This table records the Young's modulus, density and Poisson's ratio obtained for 6 crystals that contain nitrogen. All values were calculated with PBEsol in VASP.

```json
[
  {"crystal": "SiSn2N4 (spinel)", "Young's modulus (GPa)": 357.32, "density (g/cm³)": 6.688, "Poisson's ratio": 0.23},
  {"crystal": "YSc2InN4 (Pmm2)", "Young's modulus (GPa)": 306.01, "density (g/cm³)": 5.880, "Poisson's ratio": 0.23},
  {"crystal": "YSc2InN4 (I4/mmm)", "Young's modulus (GPa)": 301.72, "density (g/cm³)": 5.852, "Poisson's ratio": 0.23},
  {"crystal": "ZnGeN2 (R3m)", "Young's modulus (GPa)": 201.41, "density (g/cm³)": 5.981, "Poisson's ratio": 0.29},
  {"crystal": "NaSbN2 (R-3m)", "Young's modulus (GPa)": 184.25, "density (g/cm³)": 5.703, "Poisson's ratio": 0.22},
  {"crystal": "Y5GaN6 (P-6m2)", "Young's modulus (GPa)": 118.56, "density (g/cm³)": 5.184, "Poisson's ratio": 0.36}
]
```

As a tendency, the density was higher for crystals with a higher Young's modulus. YSc2InN4 (Pmm2) was an exception when compared with ZnGeN2. Its Young's modulus was higher, 306.01 GPa against 201.41 GPa, and yet its density was lower, 5.880 g/cm³ against 5.981 g/cm³.